Calculated distance to the site's neighbours and density of states near the Fermi level for point defects in crystals that contain oxygen

The table below lists the distance to the site's neighbours and density of states near the Fermi level of 10 point defects in crystals that contain oxygen, all calculated with PBEsol in the unnamed code.

```
crystal,crystal structure,defect,mean distance to neighbours (Å),DOS within 0.4 eV of the Fermi level (states/eV per atom)
Sc3InO,Pm-3m,"N-doped, cell of 35 atoms",2.18,0.63
Ba2IrO4,I4/mmm,"Se-doped, cell of 35 atoms",2.40,0.48
LiTi2O4,spinel,6.25% Cl,2.42,0.42
Ca3NbO4,Pm-3m,"Na-doped, cell of 32 atoms",2.32,0.38
Nb4O5,P4_2/nmc,"Se-doped, cell of 36 atoms",2.41,0.32
LaCuO3,R-3c,"S-doped, cell of 40 atoms",2.12,0.28
TiO,P-62m,11.1% Pb,2.45,0.25
Ba3TiTa2O9,P-3m1,"S-doped, cell of 45 atoms",2.32,0.24
CdO,rock salt,"As-doped, cell of 32 atoms",2.56,0.23
MnInO3,P6_3/mmc,12.5% Sn,2.01,0.17
```

Among these crystals, MnInO3 with 12.5% Sn has the lowest density of states near the Fermi level, 0.17 states/eV per atom, while N-doped Sc3InO has the highest density of states near the Fermi level, 0.63 states/eV per atom. Knowing the density of states near the Fermi level of a crystal in this table tells you little about its distance to the site's neighbours.